### Platinum-doped crystals that contain oxygen, with calculated change in volume per atom, maximum gap near the Fermi level, substitution energy and distance to the site's neighbours

The change in volume per atom, maximum gap near the Fermi level, substitution energy and distance to the site's neighbours listed here for 11 platinum-doped crystals that contain oxygen are calculated values. We obtained them with r2SCAN in the unnamed plane-wave code.

```
crystal  crystal structure                      defect  change in volume (%)  max. gap near the Fermi level (eV)  substitution energy (eV)  mean distance to neighbours (Å)
ZrO2              P4_2/nmc  Pt-doped, cell of 48 atoms                   1.2                                2.70                     10.48                            2.011
PbTiO3                P4mm  Pt-doped, cell of 30 atoms                  −3.9                                2.29                      8.88                            1.997
SrTiO3              I4/mcm  Pt-doped, cell of 40 atoms                   0.3                                2.14                      8.49                            1.991
SiO2              P4_2/mnm  Pt-doped, cell of 48 atoms                   2.5                                3.48                      7.86                            1.943
LiNbO3                 R3c  Pt-doped, cell of 70 atoms                   1.4                                0.96                      7.21                            2.325
ZnO               wurtzite  Pt-doped, cell of 36 atoms                   1.1                                0.63                      5.31                            2.170
LiNb3O8               Cmcm  Pt-doped, cell of 48 atoms                  −0.3                                1.77                      5.17                            1.974
Ni2SiO4             spinel  Pt-doped, cell of 28 atoms                   3.7                                0.79                      4.37                            2.226
BiFeO3                 R3c  Pt-doped, cell of 40 atoms                   0.7                                1.15                      3.95                            2.057
GeO2              P4_2/mnm  Pt-doped, cell of 24 atoms                   2.3                                2.15                      3.73                            1.978
Cu2O                 Pn-3m  Pt-doped, cell of 24 atoms                   1.2                                0.53                      0.86                            2.033
```

The distance to the site's neighbours and the maximum gap near the Fermi level mostly move in opposite directions: a larger distance to the site's neighbours usually comes with a smaller maximum gap near the Fermi level. Pt-doped ZrO2 and Pt-doped LiNb3O8 are an example where the tendency fails: the distance to the site's neighbours of Pt-doped ZrO2 is larger (2.011 Å against 1.974 Å), and still its maximum gap near the Fermi level, 2.70 eV, is larger than the 1.77 eV found for Pt-doped LiNb3O8.

Likewise, the distance to the site's neighbours of Pt-doped LiNbO3 (2.325 Å) is larger than the distance to the site's neighbours of Pt-doped Cu2O (2.033 Å), whereas the maximum gap near the Fermi level of Pt-doped LiNbO3 (0.96 eV) is larger than that of Pt-doped Cu2O (0.53 eV). The largest maximum gap near the Fermi level here is that of Pt-doped SiO2, 3.48 eV, and the smallest is that of Pt-doped Cu2O, 0.53 eV. The defects are neutral. Their energies are given for atoms exchanged with the pure elements.